The table lists mean nearest-neighbour distance and band gap for 8 films with (001) faces. We compute all values with r2SCAN in VASP.

| crystal | crystal structure | film | mean nearest-neighbour distance (Å) | band gap (eV) |
|---|---|---|---|---|
| BaBr2(001) | Pnma | 14.8 Å | 3.2419 | 5.02 |
| SiO2(001) | P4_12_12 | 7.1 Å | 1.5752 | 4.24 |
| CaI2(001) | Pnnm | 11.4 Å | 3.0671 | 4.01 |
| SiGeO4(001) | P2/c | 7.0 Å | 1.6991 | 3.56 |
| TlCl(001) | rock salt | 15.8 Å | 3.0946 | 2.87 |
| Ga2Cu(001) | P4/mmm | 11.5 Å | 2.5950 | 0.00 |
| TiGe2(001) | Fddd | 10.9 Å | 2.6193 | 0.00 |
| ReTe2(001) | Pa-3 | 6.5 Å | 2.6943 | 0.00 |

In this table the band gap and the mean nearest-neighbour distance show no clear relation.